We ran PBEsol in VASP on 8 crystals of the CdI2 type. What came out is the Fermi velocity, formation energy, net spin moment per atom and lattice parameter c you see in the table.

```
crystal  mean Fermi velocity (×10⁵ m/s)  formation energy (eV/atom)  net moment per atom (μB)  c (Å)
EuGe2                              2.46                       -0.62                       2.3  4.514
Fe2Pt                              2.79                        0.03                       1.9  6.392
NbCo2                              3.01                        0.25                       0.9  6.389
CoNi2                              3.09                        0.00                       1.0  6.006
CoGe2                              3.77                       -0.04                       0.0  5.539
Co2Pd                              3.83                        0.09                       1.2  6.204
Co2Pt                              4.09                        0.02                       1.2  6.223
CoIr2                              4.59                        0.04                       0.5  6.349
```

Put the lattice parameter c next to the formation energy. Mostly, when one goes up, so does the other. But look at Fe2Pt and Co2Pd. Fe2Pt has the larger lattice parameter c, 6.392 Å against 6.204 Å. Yet its formation energy is lower: 0.03 eV/atom against 0.09 eV/atom. For the lattice parameter c, the two ends are Fe2Pt at 6.392 Å and EuGe2 at 4.514 Å.